**Numerical experiment: lattice parameter b, net spin moment per atom and lattice parameter a of crystals of space group P2/m that contain sulfur**

Recorded below are the lattice parameter b, net spin moment per atom and lattice parameter a of 7 crystals of space group P2/m that contain sulfur. Every value was calculated with PBE using GPAW.

| crystal | b (Å) | net moment per atom (μB) | a (Å) |
|---|---|---|---|
| NaCrTeS4 | 3.692 | 0.43 | 6.411 |
| CrAgWS4 | 3.328 | 0.21 | 5.703 |
| NaNbCrS4 | 3.455 | 0.36 | 5.845 |
| NaCrWS4 | 3.385 | 0.24 | 5.750 |
| CrCuWS4 | 3.333 | 0.21 | 5.718 |
| Cr2CuS4 | 3.472 | 0.72 | 5.687 |
| ZrCrAgS4 | 3.609 | 0.43 | 6.126 |

On the whole, the lattice parameter b is larger where the net spin moment per atom is larger. An exception is Cr2CuS4: its net spin moment per atom is larger than that of NaCrTeS4 (0.72 μB against 0.43 μB), yet its lattice parameter b is smaller (3.472 Å against 3.692 Å).

The calculations cannot tell whether each of these crystals can be made, and a number of them are purely hypothetical.